Computed work function, band gap and mean nearest-neighbour distance of films that contain selenium

Listed below are 9 films that contain selenium with their work function, band gap and mean nearest-neighbour distance, all calculated with LDA in SIESTA 5.4.2.

| crystal | crystal structure | film | work function (eV) | band gap (eV) | mean nearest-neighbour distance (Å) |
|---|---|---|---|---|---|
| Pb2TeSe(11-20) | R-3m | 6.7 Å | 4.5 | 0.0 | 3.0278 |
| InSe(010) | Pnnm | 11.1 Å | 4.4 | 0.0 | 2.7358 |
| Cr3Te2Se(10-10) | – | 10 Å, Se at the surface | 4.8 | 0.0 | 2.6985 |
| Cu2GeSe3(010) | Imm2 | 17.8 Å | 4.9 | 0.0 | 2.3544 |
| Co3TeSe3(001) | – | 11 Å, Te at the surface | 4.8 | 0.0 | 2.3126 |
| Co3Se4(001) | – | 11 Å, Se at the surface | 5.2 | 0.0 | 2.2781 |
| Co3Se3S(001) | – | 11 Å, S at the surface | 5.3 | 0.0 | 2.2135 |
| Ir2SeO3(100) | – | 9 Å, Se at the surface | 5.3 | 0.0 | 2.0065 |
| Ru2SeO3(100) | – | 9 Å, Se at the surface | 5.3 | 0.0 | 1.9947 |

At 3.0278 Å, the mean nearest-neighbour distance of Pb2TeSe(11-20) is the largest listed. Ru2SeO3(100) sits at the other end with 1.9947 Å. Across the table, mean nearest-neighbour distance mostly falls as work function increases, so a larger work function tends to mean a smaller mean nearest-neighbour distance. Consider Pb2TeSe(11-20) and InSe(010). Although the work function of Pb2TeSe(11-20) is larger (4.5 eV against 4.4 eV), its mean nearest-neighbour distance is larger: 3.0278 Å against 2.7358 Å.